# Change in volume per atom and maximum gap near the Fermi level of point defects in crystals that contain selenium

For 12 point defects in crystals that contain selenium, the change in volume per atom and maximum gap near the Fermi level given below were obtained from PBEsol calculations performed with Quantum ESPRESSO.

| crystal | crystal structure | defect | change in volume (%) | max. gap near the Fermi level (eV) |
|---|---|---|---|---|
| ZnCdSeS | R3m | 14.3% Br | 3.10 | 0.96 |
| Pb4SeS3 | R-3m | 25% Au | -8.10 | 0.23 |
| CdSeO3 | Pnma | 4.17% N | 0.38 | 2.27 |
| Cd3Te2Se | I-4m2 | 20% Cl | 1.05 | 0.45 |
| Pb3SeS2 | P-3m1 | 8.33% Sb | -0.62 | 0.24 |
| Cd2TeSe | P3m1 | As-doped, cell of 36 atoms | -0.36 | 0.21 |
| Pb6Te5Se | P2/m | Sb-doped, cell of 24 atoms | -1.01 | 0.34 |
| RbLiSe | P4/nmm | Zn-doped, cell of 24 atoms | 2.19 | 1.88 |
| Zn3Cd3SeS5 | P3m1 | Br-doped, cell of 36 atoms | 2.05 | 0.85 |
| CdSe | wurtzite | Cl-doped, cell of 36 atoms | 1.16 | 0.47 |
| Zn3HgSe2S2 | Pmm2 | P-doped, cell of 32 atoms | 0.06 | 0.63 |
| BeCd3SeS3 | R3m | Cl-doped, cell of 32 atoms | 0.85 | 1.24 |

The change in volume per atom is largest for ZnCdSeS with 14.3% Br (3.10 %) and smallest for Pb4SeS3 with 25% Au (-8.10 %). For most of the crystals, a larger change in volume per atom goes together with a larger maximum gap near the Fermi level. An exception is Br-doped Zn3Cd3SeS5: its change in volume per atom (2.05 %) is larger than that of CdSeO3 with 4.17% N (0.38 %), yet its maximum gap near the Fermi level (0.85 eV) is smaller than that of CdSeO3 with 4.17% N (2.27 eV).